Calculations with LDA in FLEUR gave the Fermi velocity and density of states near the Fermi level of the 16 crystals of three elements in this table. Before these calculations, the crystal structures were relaxed with PBEsol. The mean atomic mass needs no calculation of the crystal. The formula gives it.

| crystal | structure | mean Fermi velocity (×10⁵ m/s) | mean atomic mass (u) | DOS within 0.2 eV of the Fermi level (states/eV per atom) |
|---|---|---|---|---|
| Au2PdSn | P-6m2 | 6.82 | 155 | 0.47 |
| InCuAu2 | P3m1 | 8.71 | 143 | 0.28 |
| MgPdBi | half-Heusler | 8.49 | 113 | 0.38 |
| ZnCdTe2 | P4/mmm | 5.50 | 108 | 0.49 |
| Cd2TeSe | P-6m2 | 4.18 | 108 | 0.18 |
| LiMgBi | half-Heusler | 6.54 | 80 | 0.26 |
| CoCuMo2 | P4/mmm | 3.50 | 79 | 1.00 |
| MgZnAg2 | Heusler | 13.43 | 76 | 0.26 |
| Al2CoIr | Heusler | 3.52 | 76 | 0.40 |
| NiCuRu | Imm2 | 2.09 | 74 | 1.49 |
| TiWN2 | P-3m1 | 4.03 | 65 | 0.22 |
| CrCoCu | Imm2 | 2.47 | 58 | 0.96 |
| FeCoNi | P3m1 | 2.27 | 58 | 1.51 |
| Ti2AlAg | I4/mmm | 3.27 | 58 | 1.27 |
| FeNiB2 | Amm2 | 2.53 | 34 | 0.53 |
| ScVH2 | Pmmm | 2.54 | 24 | 0.57 |

Crystals with a higher Fermi velocity mostly have a lower density of states near the Fermi level. Au2PdSn breaks this tendency: its Fermi velocity is higher than that of TiWN2 (6.82 ×10⁵ m/s against 4.03 ×10⁵ m/s), yet its density of states near the Fermi level is higher (0.47 states/eV per atom against 0.22 states/eV per atom). The mean density of states near the Fermi level is 1.18 states/eV per atom among the 3 crystals that contain nickel and 0.52 states/eV per atom among the rest.